For 13 crystals that contain zinc, formation energy and band gap were calculated with r2SCAN, using GPAW 26.7.0. The table gives the results.

```
crystal	formation energy (eV/atom)	band gap (eV)
ScZn3B (Pm-3m)	0.20	0.000
Zn6Sb3As (R-3m)	0.07	0.000
ZnGa2 (fluorite)	0.03	0.000
ZnGeAs2 (R3m)	-0.17	0.000
Zn2PBr (P-6m2)	-0.21	0.000
ZnCuAgSnTe4 (Ama2)	-0.24	0.000
ZnPb2Te3 (I4/mmm)	-0.35	0.000
Zn4HgTe5 (I-4)	-0.50	1.301
Zn5SnTeSe5 (P3m1)	-0.52	0.000
Zn3Cd6HgTe8Se2 (C2)	-0.56	0.945
Zn2Pb3Se2S3 (Cm)	-0.68	1.446
VZnAsO6 (Cm)	-1.78	2.453
Mg3Zn2CdO6 (P3m1)	-2.13	1.413
```

- Formation energy and band gap tend to move in opposite directions. A higher formation energy usually comes with a smaller band gap.
- Against the trend, Zn4HgTe5 has a higher formation energy than Zn5SnTeSe5, -0.50 eV/atom against -0.52 eV/atom, and a band gap that is larger, 1.301 eV against 0.000 eV.
- The formation energy ranges from -2.13 eV/atom for Mg3Zn2CdO6 to 0.20 eV/atom for ScZn3B.